This table holds calculated maximum atomic spin moments for 15 crystals of four elements. The method was LDA, run in SIESTA 5.4.2. Before these calculations, the structures had been relaxed with PBEsol. Unlike the other columns, the mean atomic mass is fixed by the formula. It was not calculated.

```
crystal      structure  max. spin moment of an atom (μB)  mean atomic mass (u)
TlFeNiTe2        I-4m2                              2.24                114.82
Cs4VGaAs4         I222                              0.18                 95.20
MnFeNiPt          Pmmm                              3.04                 91.14
MnFeCo5Pt         Pmmm                              2.47                 75.07
TaFeSe2O2         Cmmm                              2.82                 71.12
Al2Co2NiPt       P-4m2                              1.70                 70.93
Ba2NiWO6         Fm-3m                              1.54                 61.32
Al6CoNiRu4        Cmmm                              0.17                 56.98
ZrMn6Al3As3      P-6m2                              1.90                 55.89
Ti3Co3SiGe2      P-62m                              0.00                 54.86
Ba2VFeO6          Pmm2                              3.19                 47.74
CaMnAsF         P4/nmm                              3.17                 47.23
HfNb2VO8          P2/m                              1.83                 45.27
Y2Ti2S3O3        P-4m2                              0.00                 41.77
Na2VMn3O8         R-3m                              2.62                 27.84
```

Here the maximum atomic spin moment does not follow the mean atomic mass in any clear pattern. Compare ZrMn6Al3As3 and Ti3Co3SiGe2. Their mean atomic mass is close, at 55.89 u and 54.86 u. Their maximum atomic spin moment is far apart, at 1.90 μB and 0.00 μB.